Crystals of space group P4/mmm: density of states near the Fermi level and net spin moment per atom

Here we collect the density of states near the Fermi level and net spin moment per atom of 8 crystals of space group P4/mmm. Every value was calculated with MS2, using VASP 6.6.1. Keep in mind that these calculations say nothing about whether every crystal here can be made, and some are known only on paper.

| crystal | DOS within 0.2 eV of the Fermi level (states/eV per atom) | net moment per atom (μB) |
|---|---|---|
| TaFePb2O6 | 0.13 | 0.100 |
| Ba2NbRuO6 | 0.20 | 0.112 |
| TaRuPb2O6 | 0.22 | 0.101 |
| ZrVN2 | 0.28 | 0.515 |
| ZrCrN2 | 0.33 | 0.655 |
| FePd | 0.60 | 1.673 |
| Co2AgIr | 0.68 | 1.259 |
| AgRu | 0.98 | 0.579 |

If you sort the crystals by net spin moment per atom, the density of states near the Fermi level generally climbs along with it, if not at every single step. Not all crystals follow this pattern. The net spin moment per atom is larger for FePd (1.673 μB) than for AgRu (0.579 μB), whereas the density of states near the Fermi level of FePd (0.60 states/eV per atom) is lower than that of AgRu (0.98 states/eV per atom).

The 3 crystals that contain oxygen have a mean net spin moment per atom of 0.104 μB. The others average 0.936 μB. Of all the crystals in the table, FePd has the largest net spin moment per atom at 1.673 μB, while TaFePb2O6 has the smallest net spin moment per atom at 0.100 μB.